The table lists the elastic constant C33 and transverse speed of sound of 9 crystals of three elements, calculated with PET-MAD-S 1.6 in UPET. The mean atomic mass requires no calculation beyond the formula.

```
crystal    structure  C33 (GPa)  mean atomic mass (u)  transverse speed of sound (km/s)
NaAgBr2       P4/mmm         63                 72.67                               1.7
ZrTaN2         P-6m2        519                 75.05                               4.1
Rb2ClF        P4/mmm         49                 56.35                               2.0
MoSiAs        P4/nmm        310                 66.32                               3.8
CdSnP2         I-42d         80                 73.27                               2.3
Ga5AsN4        I-4m2        215                 47.96                               3.3
Li2PbF6         P321         60                 37.23                               2.0
Al5Sb3As2        R3m        115                 65.00                               2.8
Ni3Sn2Te2       R-3m         77                 95.53                               1.8
```

A higher transverse speed of sound mostly goes with a higher elastic constant C33 in this table. Compare Rb2ClF and NaAgBr2: transverse speed of sound 2.0 km/s against 1.7 km/s, elastic constant C33 49 GPa against 63 GPa. Despite the higher transverse speed of sound, Rb2ClF has the lower elastic constant C33. Range of the elastic constant C33: from 49 GPa for Rb2ClF to 519 GPa for ZrTaN2.